Maximum gap near the Fermi level and outward shift of the neighbours of point defects in crystals that contain gallium

For 20 point defects in crystals that contain gallium, we calculated the maximum gap near the Fermi level and outward shift of the neighbours with r2SCAN+D3(BJ) as implemented in the unnamed plane-wave code.

\begin{tabular}{lrrrr}
\hline
crystal & crystal structure & defect & max. gap near the Fermi level (eV) & mean outward shift of neighbours (Å) \\
\hline
CaGa2O4 & spinel & Ga vacancy, cell of 27 atoms & 2.878 & 0.224 \\
Al3Ga5Se4S4 & P3m1 & Ga-on-S antisite (site 2 of 4), cell of 48 atoms & 0.239 & 0.211 \\
LaGaSe2O & Pca2\_1 & O vacancy, cell of 39 atoms & 0.906 & 0.195 \\
AlGaIn2O6 & P-6m2 & O vacancy (next to 1 Al), cell of 29 atoms & 1.277 & 0.168 \\
Sc2AlGaO6 & R3 & Sc vacancy (site 2 of 2), cell of 39 atoms & 4.243 & 0.139 \\
Ga4InCu3O8 & Pmm2 & Cu vacancy (site 2 of 3), cell of 31 atoms & 0.524 & 0.119 \\
Ga2In2TeSe3 & R3m & Te-on-Se antisite (site 3 of 3), cell of 32 atoms & 0.479 & 0.073 \\
GaIn3Se3S & P3m1 & In vacancy (next to 1 In and 3 Se), cell of 31 atoms & 0.444 & 0.058 \\
YAl6GaIn4N12 & P1 & N vacancy (site 8 of 12), cell of 23 atoms & 1.828 & 0.048 \\
Al4GaSbAs4 & R3m & Ga-on-Al antisite (site 3 of 4), cell of 40 atoms & 0.743 & 0.003 \\
Al2GaN3 & Cmc2\_1 & Al-on-Ga antisite, cell of 48 atoms & 4.081 & -0.049 \\
AlGa7Se5S3 & P3m1 & S-on-Se antisite (site 5 of 5), cell of 48 atoms & 1.573 & -0.054 \\
GaBiO3 & R3c & O vacancy, cell of 29 atoms & 1.991 & -0.055 \\
AlGaO3 & C2/m & O vacancy (next to 1 Al and 3 Ga), cell of 29 atoms & 3.226 & -0.056 \\
GaIn3N4 & R3m & N vacancy (site 1 of 4), cell of 31 atoms & 0.941 & -0.074 \\
Y6ScGaN8 & C2/m & Sc-on-Y antisite (site 1 of 3), cell of 32 atoms & 0.788 & -0.084 \\
ScAlGa2O6 & R3 & Al-on-Sc antisite, cell of 40 atoms & 4.706 & -0.126 \\
AlGa2Te3 & C2/m & Te vacancy (next to 3 Ga), cell of 35 atoms & 1.079 & -0.209 \\
Ga4PN3 & P-43m & N-on-P antisite, cell of 64 atoms & 0.318 & -0.239 \\
Ga2TeSe & P6\_3mc & Ga vacancy (next to 1 Ga and 3 Se), cell of 71 atoms & 0.686 & -0.397 \\
\hline
\end{tabular}

Of all crystals listed, the Ga vacancy in CaGa2O4 has the largest outward shift of the neighbours (0.224 Å), while the Ga vacancy in Ga2TeSe has the smallest outward shift of the neighbours (−0.397 Å). The maximum gap near the Fermi level does not follow the outward shift of the neighbours in any clear way here. For the 3 crystals that contain tellurium, the mean outward shift of the neighbours is −0.178 Å. The remaining crystals average 0.025 Å.